**Table of volume per atom and band gap for crystals that contain cadmium**

For 12 crystals that contain cadmium, the table gives the volume per atom and band gap as calculated with PBE+D3(BJ) in GPAW.

| crystal | structure | volume per atom (Å³) | band gap (eV) |
|---|---|---|---|
| CsCdBr3 | P6_3/mmc | 34.55 | 2.9 |
| CdS | NiAs type | 20.18 | 0.7 |
| MgCdTe2 | P-4m2 | 33.52 | 1.6 |
| ZnCdP2S6 | C2 | 20.42 | 2.0 |
| CdPbS2 | P-6m2 | 31.08 | 0.0 |
| HgCdTe2 | R3m | 34.66 | 0.0 |
| TiCdCl2O2 | Pmm2 | 18.09 | 2.1 |
| CdSCl | P2_1/m | 22.18 | 0.0 |
| CdTe | NiAs type | 27.44 | 0.0 |
| Cd2SeS | R-3m | 21.16 | 0.0 |
| CdSn2O3 | Cmm2 | 16.83 | 0.0 |
| Li3Cd | Fm-3m | 16.75 | 0.0 |

At the top of the range of volume per atom is HgCdTe2 with 34.66 Å³. At the bottom is Li3Cd with 16.75 Å³. Comparing the band gap with the volume per atom does not reveal any clear pattern here. Grouping the crystals helps here: the 3 that contain tellurium have a mean volume per atom of 31.87 Å³, the rest a mean of 22.36 Å³.